For 6 barium-doped crystals, the gap between filled and empty levels and substitution energy are given in the following table. The values were obtained from calculations with PBE in CP2K.

| crystal | crystal structure | defect | gap between filled and empty levels (eV) | substitution energy (eV) |
|---|---|---|---|---|
| SrTiO3 | cubic perovskite | Ba-doped, cell of 40 atoms | 1.739 | 0.399 |
| CsK3Cl4 | C2/m | Ba-doped, cell of 32 atoms | 0.000 | 0.742 |
| SrCaTi2O6 | I-42m | Ba-doped, cell of 40 atoms | 2.089 | 0.637 |
| Sr2PH | P3m1 | Ba-doped, cell of 36 atoms | 1.737 | -0.120 |
| CsHF2 | I4/mcm | Ba-doped, cell of 32 atoms | 0.000 | 0.650 |
| K2PH4N | Pm | Ba-doped, cell of 32 atoms | 0.000 | -0.149 |

The lowest substitution energy in this set, -0.149 eV, belongs to Ba-doped K2PH4N, and the highest substitution energy, 0.742 eV, belongs to Ba-doped CsK3Cl4. The substitution energy does not follow the gap between filled and empty levels in any clear way for the crystals listed here. Neutral defects are assumed, and the defect energies are calculated for atoms exchanged with the pure elements.